## Computed Fermi velocity and maximum atomic spin moment of crystals that contain copper

I calculated the Fermi velocity and maximum atomic spin moment of 8 crystals that contain copper with r2SCAN in the unnamed code. The results are in the table. These values rest on structures relaxed with PBE.

```
crystal   structure  mean Fermi velocity (×10⁵ m/s)  max. spin moment of an atom (μB)
FeCuSO         P3m1                           1.996                              3.52
MnAl2Cu      P4/mmm                           5.597                              2.89
CoNiCu         Fmm2                           3.695                              2.04
Co2CuAg        P4mm                           4.170                              1.96
CoCu        WC type                           5.216                              1.94
CuAuPtRu       Pmm2                           3.436                              1.18
Al2CoCu      P4/mmm                           7.493                              0.77
NiCu2Ru          Cm                           2.494                              0.65
```

The maximum atomic spin moment ranges from 0.65 μB for NiCu2Ru to 3.52 μB for FeCuSO. The Fermi velocity does not follow the maximum atomic spin moment in any clear way in this set.